**Table of band gaps for crystals of three elements**

The table below gives the band gaps of 10 crystals of three elements, calculated with SCAN in GPAW 26.7.0. The structures used here had already been relaxed with another method, r2SCAN. Unlike the other columns, the mean atomic mass needs no calculation, since the formula alone fixes it.

```
crystal	structure	band gap (eV)	mean atomic mass (u)
ScAgO2	R-3m	2.5	46
ZnSnS2	P-4m2	0.2	62
Ba3SrO4	Pm-3m	2.5	70
KNbSe3	R3m	0.3	74
AlSbAs2	P-4m2	0.0	75
Ge2TeSe	Cm	0.6	88
TiPtGe	half-Heusler	1.2	105
Sn2PbSe3	P-3m1	0.0	114
HfTaN	Pm	0.0	124
Ta3Nb3W2	Pmmm	0.0	149
```

Here band gap and mean atomic mass tend to go in opposite directions: where the band gap is larger, the mean atomic mass is mostly lower. A counterexample is TiPtGe, which has a larger band gap than ZnSnS2 (1.2 eV against 0.2 eV) and still a mean atomic mass that is higher (105 u against 62 u).